Computed transverse speed of sound, bulk modulus and formation energy for crystals that contain tellurium

The following table holds transverse speed of sound, bulk modulus and formation energy of 6 crystals that contain tellurium, as computed with PET-OMAD-S in UPET. The calculations say nothing about whether all these crystals can be made. Some exist only on paper.

| crystal | structure | transverse speed of sound (km/s) | bulk modulus (GPa) | formation energy (eV/atom) |
|---|---|---|---|---|
| Zn3Cd2Te3Se2 | R3m | 1.83 | 48.6 | -0.4473 |
| Zn4Te3Se | P-4m2 | 2.05 | 50.9 | -0.4573 |
| SnPb3Te4 | Pm-3m | 1.63 | 43.9 | -0.3505 |
| MgZnBeTe3 | P3m1 | 2.03 | 45.4 | -0.4733 |
| Li2Nb3TeS6 | Amm2 | 2.24 | 63.1 | -1.1842 |
| LiBiTe2 | R-3m | 1.58 | 30.7 | -0.5154 |

The table shows the transverse speed of sound mostly following the bulk modulus: higher bulk modulus, higher transverse speed of sound. Zn3Cd2Te3Se2 and MgZnBeTe3 do not fit the tendency. With the higher bulk modulus (48.6 GPa against 45.4 GPa), Zn3Cd2Te3Se2 still has the lower transverse speed of sound (1.83 km/s against 2.03 km/s). For the bulk modulus, Li2Nb3TeS6 leads the table with 63.1 GPa, and LiBiTe2 comes last with 30.7 GPa.